Lattice parameter a and band gap for a set of crystals of space group P-43m

The lattice parameter a and band gap given here for 12 crystals of space group P-43m were calculated, with optB88-vdW as the method and SIESTA as the code.

| crystal | a (Å) | band gap (eV) |
|---|---|---|
| Si5C3 | 4.7090 | 0.000 |
| Ga4PN3 | 4.8277 | 0.000 |
| Ge5C3 | 4.9569 | 0.000 |
| In4Sb3As | 6.5460 | 0.000 |
| In4SbAs3 | 6.3249 | 0.000 |
| Cd3Sb2P4 | 6.2857 | 0.000 |
| VCu3Se4 | 5.6011 | 0.820 |
| VCu3S4 | 5.4013 | 1.027 |
| Mg3CdTe4 | 6.5334 | 1.860 |
| LiAg3Cl4 | 5.9024 | 2.089 |
| Be4SeS3 | 4.9292 | 2.768 |
| Be4Se3S | 5.1123 | 2.925 |

We see no clear connection between the band gap and the lattice parameter a among these crystals.